**Crystals that contain beryllium: densities**

This table covers 9 crystals that contain beryllium. Listed are densities, calculated at the PBE level with the unnamed plane-wave code. The mean atomic mass is not a calculated result. It follows from the formula.

\begin{tabular}{lrrr}
\hline
crystal & structure & mean atomic mass (u) & density (g/cm³) \\
\hline
Cs2Be & antifluorite & 92 & 2.4 \\
BeSn3 & Cu3Au type & 91 & 6.4 \\
BeSe3 & P1 & 61 & 4.0 \\
BeCdF4 & P4/mmm & 33 & 4.0 \\
Be3GeO & Pm-3m & 23 & 4.0 \\
LiBeS3 & P4mm & 22 & 2.1 \\
BeS & P6\_422 & 21 & 2.5 \\
KMgBe6 & R-3m & 15 & 1.4 \\
BeH & Pmmm & 5 & 0.7 \\
\hline
\end{tabular}

BeSn3 has the highest density, 6.4 g/cm³, and BeH the lowest, 0.7 g/cm³. In most pairs of crystals, the one with the higher mean atomic mass also has the higher density. Cs2Be and BeCdF4 run against this tendency. Cs2Be has the higher mean atomic mass, 92 u against 33 u, yet its density is lower: 2.4 g/cm³ against 4.0 g/cm³. Cs2Be is less dense than BeCdF4 despite its heavier atoms. Each atom of Cs2Be occupies 62.3 Å³, compared with 13.8 Å³ for BeCdF4, and that accounts for the difference. For Cs2Be and BeSn3, mean atomic mass is nearly equal at 92 u and 91 u, while density differs clearly, 2.4 g/cm³ against 6.4 g/cm³.